# Computed net spin moment per atom and Fermi velocity of crystals that contain cobalt

The table lists the net spin moment per atom and Fermi velocity of 8 crystals that contain cobalt, calculated with PBE in FLEUR MaX-R8.1. Structures: relaxed with PBEsol before these calculations. No calculation is needed for the mean atomic mass, which follows from the formula.

```
crystal   structure  mean atomic mass (u)  net moment per atom (μB)  mean Fermi velocity (×10⁵ m/s)
CoNi2Rh     Heusler                 69.81                     0.929                            1.84
MnCo3        P4/mmm                 57.93                     2.049                            2.09
AlCo2Ir        Immm                 84.27                     0.859                            2.40
CoNi2Ru       P-6m2                 69.35                     0.668                            2.52
CoAg2Sn     Heusler                 98.35                     0.363                            2.87
NbCoNiIr       Pmmm                100.69                     0.151                            2.98
CoIr3          Pmmm                158.90                     0.317                            4.14
Al2Co         P-3m1                 37.63                     0.145                            4.74
```

The net spin moment per atom is largest for MnCo3 (2.049 μB) and smallest for Al2Co (0.145 μB). Crystals with a higher Fermi velocity mostly have a smaller net spin moment per atom. This does not hold for MnCo3 and CoNi2Rh. The Fermi velocity of MnCo3, 2.09 ×10⁵ m/s, exceeds the 1.84 ×10⁵ m/s of CoNi2Rh, but the net spin moment per atom of MnCo3 is larger: 2.049 μB against 0.929 μB.